The values in this table are mean nearest-neighbour distance, surface energy, work function and density of states near the Fermi level for 12 films that contain silver, calculated in VASP 6.6.1 at the PBE level.

```
crystal        crystal structure    film  mean nearest-neighbour distance (Å)  surface energy (J/m²)  work function (eV)  DOS within 0.2 eV of the Fermi level (states/eV per atom)
AgIrRu2(110)                Pmmm   4.5 Å                                 2.58                    1.7                 5.0                                                        1.3
AgRu(11-20)              WC type   5.4 Å                                 2.54                    1.2                 4.5                                                        1.2
NiAg2Pd(110)                Pmmm   6.9 Å                                 2.66                    1.0                 4.8                                                        1.0
AgW2(11-20)            CdI2 type  11.6 Å                                 2.66                    2.2                 4.9                                                        0.8
TiAgPd2(100)                Pmmn   6.9 Å                                 2.69                    1.3                 4.5                                                        0.6
AlNiAg(110)                 I4mm  10.6 Å                                 2.50                    1.2                 4.6                                                        0.5
In4NiAg(100)                I422  13.6 Å                                 2.74                    0.5                 3.9                                                        0.5
InAgSn(11-20)               P3m1   6.8 Å                                 2.87                    0.3                 4.1                                                        0.5
AlCuAg(11-20)                R3m   5.7 Å                                 2.52                    1.0                 4.1                                                        0.4
Al2AgPd(110)             Heusler   6.6 Å                                 2.68                    0.9                 4.7                                                        0.4
InAg(11-20)                 P3m1   6.5 Å                                 2.88                    0.4                 4.1                                                        0.4
Ag2Au(10-11)           CdI2 type   9.6 Å                                 2.90                    0.7                 4.6                                                        0.3
```

The work function is largest for AgIrRu2(110), with 5.0 eV, and smallest for In4NiAg(100), with 3.9 eV. The surface energy and the work function broadly move together here. A higher surface energy usually means a larger work function, though not in every case. AgRu(11-20) and Al2AgPd(110) are a case where the trend breaks. Although AgRu(11-20) has the higher surface energy, at 1.2 J/m² versus 0.9 J/m², its work function is smaller, at 4.5 eV versus 4.7 eV. If you take only the 3 crystals that contain indium, their mean work function is 4.0 eV. For the others it is 4.6 eV.